The table below lists the maximum gap near the Fermi level, change in volume per atom and distance to the site's neighbours of 7 bismuth-doped crystals, calculated with PBEsol in VASP.

| crystal | crystal structure | defect | max. gap near the Fermi level (eV) | change in volume (%) | mean distance to neighbours (Å) |
|---|---|---|---|---|---|
| GeSnO4 | Cmmm | Bi-doped, cell of 24 atoms | 0.5 | 6.7 | 2.169 |
| TiO2 | Pnnm | Bi-doped, −1.2% biaxial strain in the (100) plane, cell of 24 atoms | 0.7 | 3.5 | 2.152 |
| WO3 | P-42_1m | Bi-doped, cell of 32 atoms | 1.3 | 2.7 | 2.040 |
| Si3GeO8 | Immm | Bi-doped, cell of 48 atoms | 1.9 | 4.1 | 2.099 |
| SiO2 | P4_2/mnm | Bi-doped, cell of 24 atoms | 2.1 | 11.2 | 2.103 |
| RbSn2P3O12 | R-3 | Bi-doped, cell of 36 atoms | 2.5 | 2.5 | 2.240 |
| Y2Si2O7 | C2/m | Bi-doped, cell of 33 atoms | 2.9 | 3.8 | 2.075 |

Start with the extremes: the maximum gap near the Fermi level is largest for Bi-doped Y2Si2O7, at 2.9 eV, and smallest for Bi-doped GeSnO4, at 0.5 eV. Knowing the maximum gap near the Fermi level of a crystal here tells you little about its change in volume per atom. Mean maximum gap near the Fermi level: 2.3 eV for the 3 crystals that contain silicon, 1.2 eV for all others.